The table below lists the mean nearest-neighbour distance, formation energy and net spin moment per atom of 6 crystals of space group C2/m that contain sulfur. I calculated all values with rev-vdW-DF2 in VASP.

```
crystal,mean nearest-neighbour distance (Å),formation energy (eV/atom),net moment per atom (μB)
CrPS3,2.173,-0.461,0.6
MnH4S2Cl2,1.714,-0.462,0.6
CrPS4,2.116,-0.534,0.5
Ti2VTe2S4,2.441,-1.068,0.2
CoC2S2N2,1.406,0.109,0.1
MnBiS3,2.408,-0.471,0.0
```

I see a general tendency for the mean nearest-neighbour distance to be smaller when the formation energy is higher. It is a tendency, not a law. CrPS3 and MnH4S2Cl2 break the pattern. With -0.461 eV/atom, CrPS3 has the higher formation energy (against -0.462 eV/atom for MnH4S2Cl2), while its mean nearest-neighbour distance of 2.173 Å is larger than the 1.714 Å of MnH4S2Cl2.

If I sort the table by mean nearest-neighbour distance, Ti2VTe2S4 comes out on top at 2.441 Å and CoC2S2N2 at the bottom at 1.406 Å. With a formation energy of -0.461 eV/atom for CrPS3 and -0.462 eV/atom for MnH4S2Cl2, the two are nearly alike in that respect. Their mean nearest-neighbour distances, 2.173 Å and 1.714 Å, are not.